# Films with (010) faces that contain hydrogen: computed electron affinity, ionisation energy and minimum direct gap

This entry collects electron affinity, ionisation energy and minimum direct gap of 11 films with (010) faces that contain hydrogen, each obtained with PBEsol in GPAW.

```
crystal,crystal structure,film,electron affinity (eV),ionisation energy (eV),minimum direct gap (eV)
Sr2Ca2H7F(010),–,"14 Å, F at the surface",1.1,3.799,2.74
Ca2HF3(010),–,"7 Å, H at the surface",1.1,5.705,4.65
SiGe3H(010),–,"13 Å, H-capped, H at the surface",4.0,4.271,0.31
Si2Ge2H(010),–,"13 Å, H-capped, H at the surface",3.9,4.346,0.58
NaAgH2F4(010),C2/m,5.3 Å,2.9,5.773,2.85
CsHClF(010),Ima2,6.9 Å,1.6,6.768,5.14
AlH3(010),Pnnm,3.7 Å,3.0,6.089,3.19
AlHO2(010),Pnma,5.7 Å,2.8,7.251,4.45
KHS(010),P2_1/m,12.2 Å,1.8,4.913,3.14
SrCaH4(010),–,"14 Å, H at the surface",1.1,3.874,2.77
Sr2Ca2H7Cl(010),–,"14 Å, Cl at the surface",2.5,5.433,3.29
```

Crystals with a larger minimum direct gap mostly have a higher ionisation energy as well, though not without exception. Compare Sr2Ca2H7F(010) with SiGe3H(010): the minimum direct gap is 2.74 eV against 0.31 eV, while the ionisation energy is 3.799 eV against 4.271 eV, so the ionisation energy of Sr2Ca2H7F(010) is lower despite its larger minimum direct gap. The same deviation occurs for Ca2HF3(010) and AlH3(010). With a minimum direct gap of 4.65 eV against 3.19 eV, Ca2HF3(010) has the larger minimum direct gap, while its ionisation energy (5.705 eV) is lower than that of AlH3(010) (6.089 eV). CsHClF(010) has the largest minimum direct gap in the table (5.14 eV), and SiGe3H(010) has the smallest minimum direct gap (0.31 eV). The 4 crystals that contain fluorine have a mean minimum direct gap of 3.85 eV, the others one of 2.53 eV.